Crystals that contain sulfur: calculated mean nearest-neighbour distance and formation energy

Calculations with PBE+D3(BJ) in GPAW provided the mean nearest-neighbour distance and formation energy of 13 crystals that contain sulfur, which are listed in the table below.

| crystal | mean nearest-neighbour distance (Å) | formation energy (eV/atom) |
|---|---|---|
| GaAuSeS (P-6m2) | 2.442 | -0.0980 |
| SbPS4 (P3m1) | 2.490 | -0.1311 |
| GeSeS (P6_3mc) | 2.480 | -0.2491 |
| GaAuSeS (R3m) | 2.378 | -0.2837 |
| WMoTe3S (Pmn2_1) | 2.613 | -0.3333 |
| CdPbSeS (P-6m2) | 2.665 | -0.3513 |
| TaSnSe2S2 (C2/m) | 2.555 | -0.6816 |
| NbW3Se5S3 (Pm) | 2.463 | -0.7737 |
| NbGaS4 (P2/m) | 2.419 | -0.7916 |
| TaWSe2S2 (Cm) | 2.469 | -0.8625 |
| Zr3V2Se8S2 (P3m1) | 2.574 | -1.0910 |
| TaNb3S8 (P3m1) | 2.464 | -1.1887 |
| HfSeS (P-6m2) | 2.625 | -1.3150 |

Knowing the mean nearest-neighbour distance of a crystal in this table gives no clear indication of its formation energy. A mean formation energy of -0.9180 eV/atom is found for the 3 crystals that contain niobium, compared with -0.5397 eV/atom for the rest. The formation energy of GeSeS is -0.2491 eV/atom and that of TaWSe2S2 is -0.8625 eV/atom, a clear difference, even though their mean nearest-neighbour distance is nearly equal at 2.480 Å and 2.469 Å.